Crystals that contain silicon, with longitudinal speed of sound and shear modulus

Calculated longitudinal speed of sound and shear modulus are tabulated for 11 crystals that contain silicon. Calculations were done with PBEsol in Quantum ESPRESSO.

```
crystal,longitudinal speed of sound (km/s),shear modulus (GPa)
Ag2SiF6 (Fm-3m),3.2,8.72
BaSi (Cmcm),3.7,19.02
SiSn (wurtzite),5.0,38.41
HfCoSi (half-Heusler),5.0,51.03
SrSi2 (P4_332),5.5,31.94
LaNi2Si2 (I4/mmm),5.8,62.88
PdSi (Pnma),5.8,66.30
SiGe (Pmma),6.3,56.06
Li2Al2SiGe (P-4m2),7.0,52.34
VSiGe (I4mm),7.3,127.43
CaSiN2 (I-42d),8.6,77.68
```

A tendency is seen: as the longitudinal speed of sound rises, the shear modulus mostly rises with it. Against this trend, the shear modulus of Li2Al2SiGe (52.34 GPa) is lower than that of PdSi (66.30 GPa), even though the longitudinal speed of sound of Li2Al2SiGe (7.0 km/s) is higher than that of PdSi (5.8 km/s). Of all entries, VSiGe has the highest shear modulus (127.43 GPa) and Ag2SiF6 the lowest (8.72 GPa).